## Results for point defects in crystals that contain tungsten: density of states near the Fermi level, maximum atomic spin moment and distance to the site's neighbours

The table lists the density of states near the Fermi level, maximum atomic spin moment and distance to the site's neighbours of 6 point defects in crystals that contain tungsten, which we calculate with PBE in VASP 6.6.1.

```
crystal	crystal structure	defect	DOS within 0.4 eV of the Fermi level (states/eV per atom)	max. spin moment of an atom (μB)	mean distance to neighbours (Å)
W	bcc	6.25% Co	0.6	1.40	2.7339
WSiGe	Amm2	25% Mn	0.3	1.03	2.6514
WMoSi4	P4/mmm	Mn-doped, cell of 24 atoms	0.2	0.75	2.5840
TiWCN	P3m1	11.1% Ta	0.3	0.62	2.2033
TaCo6W	P-6m2	5.56% Ni	0.8	0.50	2.5555
Co6WMo	P-6m2	5.56% Ni	0.9	0.39	2.5407
```

We see distance to the site's neighbours and maximum atomic spin moment move together in most rows: a crystal with a larger distance to the site's neighbours usually has a larger maximum atomic spin moment. TaCo6W with 5.56% Ni and TiWCN with 11.1% Ta go against this tendency. The distance to the site's neighbours of TaCo6W with 5.56% Ni is larger (2.5555 Å against 2.2033 Å), yet its maximum atomic spin moment is smaller (0.50 μB against 0.62 μB). The distance to the site's neighbours ranges from 2.2033 Å for TiWCN with 11.1% Ta to 2.7339 Å for W with 6.25% Co.